### Point defects in crystals that contain lead: maximum shift of a host atom and defect formation energy

For 7 point defects in crystals that contain lead, the following table gives the maximum shift of a host atom and defect formation energy as calculated with SevenNet-l3i5 in SevenNet 0.13.0.

```
crystal   crystal structure                                                                    defect  max. shift of a host atom (Å)  defect formation energy (eV)
Ti3PbO8                Cmmm                                Ti vacancy (site 1 of 2), cell of 23 atoms                           0.37                         14.13
PbCO4                I4_1md                                              Pb vacancy, cell of 23 atoms                           0.81                          4.41
PbTiO3                 P4mm     Pb vacancy, +0.5% biaxial strain in the (001) plane, cell of 29 atoms                           0.31                          3.81
Pb2SeS               P4/nmm                                       Pb-on-Se antisite, cell of 32 atoms                           0.14                          2.41
PbO                       –                                       Pb vacancy, sheet, cell of 35 atoms                           0.39                          1.03
LaPb3                P4/mmm  La interstitial, +1% biaxial strain in the (001) plane, cell of 33 atoms                           0.57                          0.89
MgPbTeSe                R3m                                         Cu interstitial, cell of 29 atoms                           0.18                          0.43
```

The Pb vacancy in PbCO4 has the largest maximum shift of a host atom in the table, 0.81 Å, and the Pb-on-Se antisite in Pb2SeS has the smallest, 0.14 Å. We find no clear connection between the maximum shift of a host atom and the defect formation energy of these crystals.

Defect energies refer to neutral defects, with atoms exchanged with the pure elements.